I ran MEAM calculations in LAMMPS for 15 crystals of space group Cmmm. The table gives their minimum optical phonon frequency, Young's modulus and mean nearest-neighbour distance.

| crystal | min. optical phonon at Γ (cm⁻¹) | Young's modulus (GPa) | mean nearest-neighbour distance (Å) |
|---|---|---|---|
| Cu5Pt | 102.06 | 129.1 | 2.5669 |
| CoCu3 | 111.16 | 159.8 | 2.5339 |
| MnFe2Ni9 | 114.95 | 219.1 | 2.5037 |
| MnFe2Ni5 | 99.65 | 185.7 | 2.5001 |
| FeCoNi2 | 123.38 | 217.4 | 2.4996 |
| CoNi3 | 162.95 | 246.8 | 2.4909 |
| MnCo2Ni5 | 148.23 | 216.9 | 2.4863 |
| FeCoNi6 | 144.75 | 234.0 | 2.4856 |
| MnFe3 | 88.50 | 200.1 | 2.4804 |
| Fe7Co5Ni2 | 23.38 | 137.1 | 2.4655 |
| Fe7Co | 40.51 | 211.1 | 2.4651 |
| Cr5Ni | 137.94 | 291.7 | 2.4609 |
| MnFe2Co3 | 72.62 | 185.3 | 2.4467 |
| Cr5Co | 93.97 | 206.0 | 2.4318 |
| MnCo3 | 41.39 | 142.8 | 2.4305 |

The minimum optical phonon frequency ranges from 23.38 cm⁻¹ for Fe7Co5Ni2 to 162.95 cm⁻¹ for CoNi3. Crystals with a higher minimum optical phonon frequency mostly have a higher Young's modulus as well. It is a tendency, not a strict rule.

Compare Cu5Pt with Fe7Co. Cu5Pt has the higher minimum optical phonon frequency of the two, 102.06 cm⁻¹ against 40.51 cm⁻¹. Its Young's modulus is still lower, 129.1 GPa against 211.1 GPa. 8 crystals in the table contain nickel. Their mean minimum optical phonon frequency is 119.40 cm⁻¹, against 78.60 cm⁻¹ for the others.